For this table we took 12 crystals that contain cadmium and ran SevenNet-0 calculations in SevenNet 0.13.0 to get their formation energy and mean nearest-neighbour distance. The mean atomic mass was simply worked out from each formula and was not part of the calculated results.

| crystal | formation energy (eV/atom) | mean nearest-neighbour distance (Å) | mean atomic mass (u) |
|---|---|---|---|
| Cd2Pb3Te5 (C2/m) | -0.39 | 3.07 | 148.44 |
| Cd3HgTe4 (R3m) | -0.41 | 2.87 | 131.03 |
| ZnCd2Te3 (P-3m1) | -0.27 | 2.99 | 112.17 |
| La6InCdC2 (P4/mmm) | -0.33 | 2.83 | 108.47 |
| MgCd4HgSe6 (Cm) | -0.66 | 2.66 | 95.70 |
| Cs2CdPbBrCl5 (Pmmm) | -1.54 | 2.95 | 84.26 |
| Cd2SeS (Cm) | -0.63 | 2.61 | 83.96 |
| In2CdO4 (spinel) | -1.49 | 2.22 | 58.01 |
| Sc2CdS4 (spinel) | -1.58 | 2.56 | 47.22 |
| Zn3CdO4 (Imm2) | -1.26 | 2.04 | 46.57 |
| MgZn3Cd2O6 (C222) | -1.50 | 2.04 | 45.10 |
| Mg3ZnCdO5 (Cm) | -2.08 | 2.02 | 33.07 |

- Crystals whose mean atomic mass was higher usually had a mean nearest-neighbour distance that was larger as well, with some exceptions.
- La6InCdC2 and Cs2CdPbBrCl5 were among the cases that broke the trend. With 108.47 u, La6InCdC2 had a mean atomic mass that was higher than the 84.26 u of Cs2CdPbBrCl5, and still its mean nearest-neighbour distance of 2.83 Å was smaller than the 2.95 Å of Cs2CdPbBrCl5.
- Of all the crystals, Cd2Pb3Te5 had the largest mean nearest-neighbour distance, 3.07 Å, and Mg3ZnCdO5 had the smallest mean nearest-neighbour distance, 2.02 Å.
- Sc2CdS4 had a mean atomic mass of 47.22 u and Zn3CdO4 one of 46.57 u, nearly equal, yet the mean nearest-neighbour distance of Sc2CdS4 was 2.56 Å and that of Zn3CdO4 was 2.04 Å.

Calculations like these did not tell us whether all of these crystals can be made, and some of them exist only on paper.